Band gaps across crystals that contain magnesium

Here are 14 crystals that contain magnesium with their band gaps. The values come from HSE06 calculations run in the unnamed code. Before these calculations, the structures had been relaxed with r2SCAN. Mean atomic mass comes from the formula alone, not from the calculations.

```
crystal,structure,mean atomic mass (u),band gap (eV)
MgCdGe,half-Heusler,69.8,0.00
MgCd3Ge2,Pn-3m,84.5,0.00
Mg3CdGe2,Pn-3m,55.1,0.00
Mg2Ge,antifluorite,40.4,0.51
Sr2MgCd3Bi2Sb2,Cm,119.8,0.57
SrMgCdBiSb,P3m1,111.0,0.84
MgCd2O3,P3m1,49.5,1.19
SrMg2BiSb,P3m1,93.4,1.38
MgSn2O3,P3m1,51.6,2.00
MgCdO2,P4/nmm,42.2,2.16
MgZn2O3,P3m1,33.8,2.96
MgO,rock salt,20.2,6.54
CaMgC2O6,R-3,18.4,7.21
MgF2,rutile,20.8,9.47
```

Averaged over the 7 crystals that contain cadmium, the band gap is 0.68 eV. For the rest it is 4.30 eV. As a rule, though with exceptions, the band gap is smaller where the mean atomic mass is higher.

Compare SrMgCdBiSb and Mg3CdGe2: SrMgCdBiSb has a mean atomic mass of 111.0 u and Mg3CdGe2 one of 55.1 u, so SrMgCdBiSb has the higher mean atomic mass. Its band gap is larger, though: 0.84 eV for SrMgCdBiSb, 0.00 eV for Mg3CdGe2. A further exception: SrMg2BiSb has a higher mean atomic mass than Mg2Ge (93.4 u and 40.4 u), and still its band gap of 1.38 eV is larger than the 0.51 eV of Mg2Ge. One caveat: these calculations say nothing about whether every crystal here can be made, and some are known only on paper.